**Density of states near the Fermi level and work function for films with (100) faces**

Below are density of states near the Fermi level and work function of 9 films with (100) faces, all computed with optB88-vdW in VASP 6.6.1. Structural relaxation used a different method, PBE.

```
crystal        crystal structure                    film  DOS within 0.2 eV of the Fermi level (states/eV per atom)  work function (eV)
PtSi(100)                   Pnma                  11.3 Å                                                      0.293                 5.2
Al5Co2(100)                 C2/m                   4.2 Å                                                      0.711                 4.6
Ag3Sb(100)                  Pmmn                   9.8 Å                                                      0.215                 4.7
ZrHfSi2(100)              P2_1/m                  15.9 Å                                                      0.471                 3.8
Cs2ZrAsP(100)               Immm                  10.4 Å                                                      0.906                 3.1
Pt2SiGe(100)              Pmn2_1                   5.5 Å                                                      0.463                 5.0
Cu3Sb(100)                     –  9 Å, Cu at the surface                                                      0.251                 4.6
NbMo(100)                   Cmmm                   9.7 Å                                                      1.309                 4.0
Ni3AuPt(100)                   –  8 Å, Au at the surface                                                      1.593                 5.3
```

Of all entries, Ni3AuPt(100) has the highest density of states near the Fermi level (1.593 states/eV per atom) and Ag3Sb(100) the lowest (0.215 states/eV per atom). Sorting by work function leaves the density of states near the Fermi level without a clear pattern. The 3 crystals that contain silicon have a mean density of states near the Fermi level of 0.409 states/eV per atom. The others average 0.831 states/eV per atom.